# The distance to the site's neighbours and change in volume per atom of point defects in crystals that contain silicon as calculated

The table below lists the distance to the site's neighbours and change in volume per atom of 15 point defects in crystals that contain silicon, as I calculated them with PBEsol in GPAW.

```
crystal    crystal structure                                                             defect  mean distance to neighbours (Å)  change in volume (%)
Si3Ge3N8                 P-6                                                            12.5% O                            1.938                  3.46
Si7Ge                  P-43m                                         Al-doped, cell of 32 atoms                            2.433                  0.75
SiGeSn                 P-3m1                                                              25% P                            2.423                 -0.59
Si2Sn                     Cm                                                              25% C                            2.144                -13.14
Si5Ge                     Cm                                                             25% Sb                            2.577                  1.53
SiSn                    Imm2                  16.7% Ge, −1.2% biaxial strain in the (001) plane                            2.611                  0.77
SiGe3                   P3m1                                                              25% P                            2.395                  0.36
CaIn2Si2                P4mm                                                           12.5% Mg                            2.970                 -1.09
Si5Ge3                    Pm                                                             20% As                            2.476                  2.10
SiGe2                   P3m1                                         As-doped, cell of 36 atoms                            2.508                  1.02
CeMo2Si2C               Cmmm  Lu-doped, +1% biaxial strain in the (110) plane, cell of 24 atoms                            2.588                 -0.31
V3Si                   Pm-3n                                                           12.5% Zn                            2.657                  0.50
ZnSiO3                   R32                                                             25% Al                            1.926                  1.34
SiGe5                 C222_1                                         Bi-doped, cell of 24 atoms                            2.708                  4.79
FeSi                   P2_13                                          P-doped, cell of 32 atoms                            2.537                 -0.19
```

In these data the change in volume per atom shows no clear dependence on the distance to the site's neighbours.